Films that contain carbon: ionisation energy, minimum direct gap and electron affinity

The following table gives ionisation energy, minimum direct gap and electron affinity for 13 films that contain carbon, as calculated by VASP at the HSE06 level. Crystal structures were relaxed with PBEsol before these calculations.

```
crystal                crystal structure                    film  ionisation energy (eV)  minimum direct gap (eV)  electron affinity (eV)
MgSnCS(11-20)                        R3m                   5.7 Å                    3.81                      0.9                   3.102
SiGe5C6(10-10)                      P31m                   4.8 Å                    5.27                      0.9                   4.676
CsRb3CuIrC4(11-20)                  P3m1                  10.9 Å                    2.16                      1.0                   1.173
Si3GeC2(010)                          Cc                  15.2 Å                    5.21                      1.0                   4.865
SrMg4PbC2O2(11-20)                     –  8 Å, Pb at the surface                    4.26                      1.2                   3.141
VGaC2(11-20)                      P6_3mc                   8.2 Å                    4.88                      1.2                   3.787
Al2TeC(11-20)                        R3m                   7.3 Å                    5.11                      1.6                   3.620
Sc2CS(11-20)                        P3m1                   5.6 Å                    3.76                      1.7                   2.073
ZnSiCS(11-20)                        R3m                   9.9 Å                    5.48                      2.1                   3.583
Al4C3(11-20)                        R-3m                   6.7 Å                    5.25                      2.5                   3.025
SiC(10-10)                        P6_3mc        10.7 Å, H-capped                    5.63                      3.6                   2.060
K3Ca3Se2C3O7F3(11-20)                  –  8 Å, Se at the surface                    5.70                      3.7                   1.964
CO2(001)                        P4_12_12                   7.0 Å                   10.55                      7.7                   3.036
```

A larger minimum direct gap mostly goes with a higher ionisation energy. Sc2CS(11-20) departs from the tendency relative to SiGe5C6(10-10): minimum direct gap 1.7 eV against 0.9 eV, ionisation energy 3.76 eV against 5.27 eV. Its ionisation energy is thus lower although its minimum direct gap is larger. Mean minimum direct gap: 4.2 eV for the 3 crystals that contain oxygen, 1.6 eV for the rest.